### Density, volume per atom and formation energy of crystals that contain germanium

The following table gives the density, volume per atom and formation energy of 14 crystals that contain germanium. The values are results of PBEsol calculations carried out in VASP 6.6.1. The mean atomic mass is fixed by the composition and is not an outcome of the calculations.

| crystal | structure | mean atomic mass (u) | density (g/cm³) | volume per atom (Å³) | formation energy (eV/atom) |
|---|---|---|---|---|---|
| LiGeBS4 | I-4 | 31 | 2.773 | 18.70 | −0.64 |
| MgGeSbAs | Ama2 | 73 | 4.362 | 27.94 | −0.06 |
| Si3Ge9Sn4 | P3m1 | 76 | 5.037 | 24.99 | 0.08 |
| SiGe3Sn2 | Imm2 | 81 | 5.142 | 26.02 | 0.07 |
| Ge11Pb3 | R3m | 101 | 6.374 | 26.43 | 0.18 |
| Ti2Co2SiGe | P-6 | 52 | 6.736 | 12.91 | −0.77 |
| TiNi8Si6Ge | R3 | 47 | 6.771 | 11.63 | −0.50 |
| CuGeBiSe | R3m | 106 | 6.998 | 25.16 | 0.00 |
| Ni3Si2Ge | P2_1/m | 51 | 7.126 | 11.84 | −0.44 |
| WGe2SnO8 | P2/m | 48 | 7.456 | 10.69 | −1.76 |
| Hf2WGeO8 | P2 | 62 | 7.505 | 13.67 | −2.67 |
| SrPd2GeAs | I4mm | 90 | 7.682 | 19.37 | −0.78 |
| Pd8Si5Ge3 | Cm | 76 | 8.354 | 15.03 | −0.57 |
| Zn2AuIrGe2 | R3m | 111 | 10.456 | 17.61 | −0.13 |

Of the crystals in the table, MgGeSbAs has the largest volume per atom, at 27.94 Å³, and WGe2SnO8 the smallest, at 10.69 Å³. The formation energy and the volume per atom broadly go together: crystals whose formation energy is higher mostly have a larger volume per atom. A departure from this is found for Ni3Si2Ge and SrPd2GeAs. Although the formation energy of Ni3Si2Ge is higher (−0.44 eV/atom versus −0.78 eV/atom), its volume per atom is smaller (11.84 Å³ versus 19.37 Å³).